Calculated gap between filled and empty levels, maximum atomic spin moment and change in volume per atom of point defects in crystals that contain oxygen

The table below lists the gap between filled and empty levels, maximum atomic spin moment and change in volume per atom of 13 point defects in crystals that contain oxygen, as calculated with optPBE-vdW in VASP.

| crystal | crystal structure | defect | gap between filled and empty levels (eV) | max. spin moment of an atom (μB) | change in volume (%) |
|---|---|---|---|---|---|
| SiO2 | I-42d | 12.5% Fe | 0.668 | 3.09 | 1.43 |
| InGaZnO4 | R3m | Cr-doped, cell of 28 atoms | 0.483 | 2.84 | −2.50 |
| La2O3 | P-3m1 | V-doped, cell of 45 atoms | 0.871 | 1.74 | −0.70 |
| MgO | rock salt | Ni-doped, cell of 54 atoms | 1.832 | 1.54 | −0.09 |
| WO3 | P4/nmm | Rh-doped, cell of 32 atoms | 0.090 | 0.89 | −0.45 |
| Li3PO4 | Pmn2_1 | N-doped, cell of 32 atoms | 0.622 | 0.52 | 1.06 |
| ScVO4 | I4_1/a | In-doped, cell of 24 atoms | 0.202 | 0.48 | 5.55 |
| SrO | rock salt | As-doped, cell of 32 atoms | 0.000 | 0.31 | 5.26 |
| Y2ZnNiO6 | R-3 | Al-doped, cell of 40 atoms | 0.000 | 0.26 | −1.23 |
| ZnO | zinc blende | Ag-doped, cell of 32 atoms | 0.000 | 0.23 | 1.84 |
| BaAl2O4 | P6_322 | 25% Pb | 0.000 | 0.20 | 8.68 |
| AlAgO2 | Pna2_1 | P-doped, cell of 32 atoms | 0.152 | 0.18 | 3.77 |
| CaWO4 | I4_1/a | Nb-doped, cell of 24 atoms | 0.000 | 0.14 | −0.40 |

Where the maximum atomic spin moment is larger, the gap between filled and empty levels is usually larger too. This does not hold for As-doped SrO and P-doped AlAgO2. The maximum atomic spin moment is 0.31 μB for As-doped SrO and 0.18 μB for P-doped AlAgO2, while the gap between filled and empty levels is 0.000 eV and 0.152 eV, so the gap between filled and empty levels of As-doped SrO is smaller. The tendency is not followed by SiO2 with 12.5% Fe and Ni-doped MgO either. For SiO2 with 12.5% Fe the maximum atomic spin moment is 3.09 μB and for Ni-doped MgO it is 1.54 μB, so that SiO2 with 12.5% Fe has the larger maximum atomic spin moment. Its gap between filled and empty levels, however, is smaller: 0.668 eV for SiO2 with 12.5% Fe against 1.832 eV for Ni-doped MgO. The values of maximum atomic spin moment are bounded by those of SiO2 with 12.5% Fe and Nb-doped CaWO4, at 3.09 μB and 0.14 μB respectively.